### Density, mean nearest-neighbour distance and formation energy for a set of crystals of four elements

The table below lists the density, mean nearest-neighbour distance and formation energy of 11 crystals of four elements, calculated with PBE in CP2K.

```
crystal     structure  density (g/cm³)  mean nearest-neighbour distance (Å)  formation energy (eV/atom)
Si8GeSn6C        Amm2              4.3                                 2.38                      0.2935
Ga5InAs3P3       P31m              4.6                                 2.44                     -0.3440
Al4SbAs2P       I-42m              3.5                                 2.46                     -0.4463
HfMoCN           P3m1             11.2                                 2.22                     -0.6839
ScGaAsN          P3m1              4.5                                 2.14                     -0.8855
Ti2NbCN2         P3m1              6.2                                 2.14                     -1.3508
BaNaCuO2         C2/c              4.6                                 2.09                     -1.5173
BaSn2PbO6      P4/mmm              7.7                                 2.26                     -1.6246
Sr2TiPbO6      P4/mmm              6.2                                 2.17                     -2.3058
Sr2LiReO6       Fm-3m              6.1                                 2.09                     -2.4147
BaCaTi2O6        Amm2              4.8                                 2.03                     -3.1024
```

Si8GeSn6C has the highest formation energy in the table, 0.2935 eV/atom, and BaCaTi2O6 the lowest, -3.1024 eV/atom. There is a general tendency for the mean nearest-neighbour distance and the formation energy to rise together, though not in every case.

BaSn2PbO6 and ScGaAsN go against this. The mean nearest-neighbour distance of BaSn2PbO6 is larger (2.26 Å against 2.14 Å), but its formation energy is lower than that of ScGaAsN (-1.6246 eV/atom against -0.8855 eV/atom). For the 5 crystals that contain oxygen, the average formation energy is -2.1930 eV/atom. For all the others it is -0.5695 eV/atom. One limitation is that calculations of this kind can't tell whether all these crystals can be made. Some of them have only been described on paper.